This covers 9 crystals of space group P3m1 that contain carbon. The density of states near the Fermi level, volume per atom and density in the table were all obtained from r2SCAN calculations in the unnamed plane-wave code. Whether each of these crystals can actually be made isn't something these calculations reveal, and some of them exist only on paper.

```
crystal    DOS within 0.2 eV of the Fermi level (states/eV per atom)  volume per atom (Å³)  density (g/cm³)
SiPb5C2                                                        0.476                  23.4             9.67
HfTiPC                                                         0.548                  14.0             8.00
TiTa2VC2                                                       0.570                  12.9            10.42
V3Ga2WC2                                                       0.540                  12.1             8.55
TaWSi2C4                                                       0.359                  11.9             8.17
TaSi2C3                                                        0.341                  11.6             6.50
NbSi4C5                                                        0.309                  11.1             3.95
VSi3C4                                                         0.152                  10.7             3.57
TaW2Mo2C5                                                      0.263                  10.6            12.56
```

As a rule, a larger volume per atom goes along with a higher density of states near the Fermi level in this table, though it doesn't hold for every pair. SiPb5C2 doesn't fit that tendency. Its volume per atom is larger than that of TiTa2VC2 (23.4 Å³ against 12.9 Å³), yet its density of states near the Fermi level is lower (0.476 states/eV per atom against 0.570 states/eV per atom). Compare V3Ga2WC2 (volume per atom 12.1 Å³, density of states near the Fermi level 0.540 states/eV per atom) with TaWSi2C4 (volume per atom 11.9 Å³, density of states near the Fermi level 0.359 states/eV per atom): close in the first, clearly apart in the second.